**Numerical results for crystals that contain boron: elastic constant C12, Poisson's ratio and formation energy**

For 9 crystals that contain boron, the elastic constant C12, Poisson's ratio and formation energy were calculated with MACE-MPA-0, using MACE, and are listed below.

| crystal | structure | C12 (GPa) | Poisson's ratio | formation energy (eV/atom) |
|---|---|---|---|---|
| MoB2 | I4_1/amd | 257 | 0.30 | −0.306 |
| Cr4BC | I422 | 204 | 0.25 | −0.209 |
| Nb2BO | R-3m | 188 | 0.34 | −1.161 |
| FeMoB | P-62m | 138 | 0.30 | −0.336 |
| MgB2 | P6/mmm | 91 | 0.21 | −0.145 |
| GaBP2 | P3m1 | 57 | 0.29 | −0.122 |
| Al3B2As3P2 | R3m | 57 | 0.30 | −0.151 |
| In3B2As3P2 | R3m | 48 | 0.35 | 0.137 |
| InB2As2P | P3m1 | 37 | 0.34 | 0.137 |

As a tendency, the crystals with the higher formation energies have the lower elastic constants C12. The tendency does not hold for MoB2 compared with Nb2BO. Although the formation energy of MoB2 is higher, at −0.306 eV/atom against −1.161 eV/atom, its elastic constant C12 of 257 GPa is higher than the 188 GPa of Nb2BO. For the 4 crystals that contain phosphorus, the mean formation energy is 0.000 eV/atom. The remaining entries average −0.431 eV/atom.

The calculations say nothing about whether every crystal here can be made. Some have so far existed only on paper.